Table of Poisson's ratio, longitudinal speed of sound and maximum zone-centre phonon frequency without LO shift for crystals that contain germanium

This table gives the Poisson's ratio, longitudinal speed of sound and maximum zone-centre phonon frequency without LO shift of 7 crystals that contain germanium. The values come from LDA calculations run in VASP.

| crystal | structure | Poisson's ratio | longitudinal speed of sound (km/s) | max. phonon at Γ, no LO shift (cm⁻¹) |
|---|---|---|---|---|
| GeS | R3m | 0.211 | 5.01 | 154.6 |
| GeO2 | rutile | 0.276 | 8.47 | 852.0 |
| SrGeS3 | cubic perovskite | 0.305 | 5.38 | 302.6 |
| RuGe | P2_13 | 0.313 | 5.58 | 306.1 |
| ZrGe | rock salt | 0.313 | 5.33 | 256.8 |
| MnCo2Ge | Heusler | 0.314 | 6.46 | 279.7 |
| ZrPtGe | half-Heusler | 0.326 | 4.93 | 217.6 |

Crystals with a higher longitudinal speed of sound mostly have a higher maximum zone-centre phonon frequency without LO shift as well. This is a tendency, and exceptions occur. GeS and ZrPtGe form an exception. The longitudinal speed of sound of GeS is 5.01 km/s, against 4.93 km/s for ZrPtGe. The maximum zone-centre phonon frequency without LO shift of GeS is 154.6 cm⁻¹, which is lower than the 217.6 cm⁻¹ of ZrPtGe.